## Crystals that contain aluminium: calculated Poisson's ratio, estimated Vickers hardness and transverse speed of sound

For 15 crystals that contain aluminium, the Poisson's ratio, estimated Vickers hardness and transverse speed of sound were calculated with PET-MAD-S 1.6 using UPET, and the values are given below.

| crystal | structure | Poisson's ratio | estimated Vickers hardness (GPa) | transverse speed of sound (km/s) |
|---|---|---|---|---|
| Al3GaInP5 | R3m | 0.260 | 6.56 | 3.655 |
| GaAl3N4 | Pm | 0.239 | 18.49 | 5.516 |
| AlGa2N3 | I-4m2 | 0.249 | 17.77 | 4.750 |
| Al4Sb3As | Amm2 | 0.272 | 4.38 | 2.665 |
| AlIn3Sb2As2 | R3m | 0.291 | 3.71 | 2.158 |
| AlGa3In2N6 | P31m | 0.278 | 13.63 | 3.850 |
| Al6SbAs3P2 | P31m | 0.256 | 6.02 | 3.416 |
| Al2Ga2SbAs3 | R3m | 0.248 | 5.59 | 2.839 |
| Al6Sb3As2P | Cm | 0.265 | 5.01 | 2.947 |
| Al3SbAs2 | P3m1 | 0.262 | 5.21 | 2.977 |
| Al2PN | P3m1 | 0.268 | 10.15 | 4.939 |
| Al2GaIn3Sb3As3 | Cm | 0.287 | 3.85 | 2.235 |
| Al2Ga3InN6 | Pm | 0.265 | 15.86 | 4.381 |
| Al2In8SbAs3P6 | Pm | 0.297 | 4.38 | 2.468 |
| Al6As5P | Cm | 0.253 | 6.20 | 3.432 |

Where the estimated Vickers hardness is higher, the transverse speed of sound is mostly higher too. An exception is found in Al2Ga3InN6 and Al2PN: the estimated Vickers hardness of Al2Ga3InN6 is higher (15.86 GPa against 10.15 GPa), yet its transverse speed of sound is lower (4.381 km/s against 4.939 km/s).